### Calculated formation energy and band gap for crystals of space group P321 that contain oxygen

Take 14 crystals of space group P321 that contain oxygen. Their formation energy and band gap were worked out with PBEsol in Quantum ESPRESSO 7.5, and that is what the table shows. Keep in mind that the mean atomic mass is fixed by the formula and isn't calculated.

```
crystal         formation energy (eV/atom)  mean atomic mass (u)  band gap (eV)
CaH12I2O6                          -1.2288                    19          3.310
CaH12Br2O6                         -1.2798                    15          4.152
CaH12Cl2O6                         -1.3102                    10          5.062
Na2TeO3                            -1.4085                    37          2.960
Zr3Hf3O2                           -1.4649                   105          0.000
HfSnO2                             -1.6499                    82          0.000
HfCrO2                             -1.9972                    66          0.000
SnSiO4                             -2.0391                    35          2.289
SiGeO4                             -2.2470                    27          3.821
Ba3VGa3Si2O14                      -2.6159                    41          1.972
Ba3NbGa3Si2O14                     -2.6932                    43          3.550
HfTiO2                             -2.7168                    65          0.000
Ba3TaGa3Si2O14                     -2.7298                    47          3.887
ZrHfO2                             -2.7699                    75          0.000
```

In CaH12Cl2O6 5.062 eV, CaH12Br2O6 4.152 eV, CaH12I2O6 3.310 eV, one element steps down its group while the rest stay put, and each step lowers the band gap. If you sort by mean atomic mass, the band gaps tend to drop as you go, so a higher mean atomic mass mostly goes with a smaller band gap. An exception is Ba3TaGa3Si2O14: its mean atomic mass is higher than that of SnSiO4 (47 u against 35 u), yet its band gap is larger (3.887 eV against 2.289 eV). Averaged over the 5 crystals that contain hafnium, the band gap is 0.000 eV. For the remaining ones it is 3.445 eV.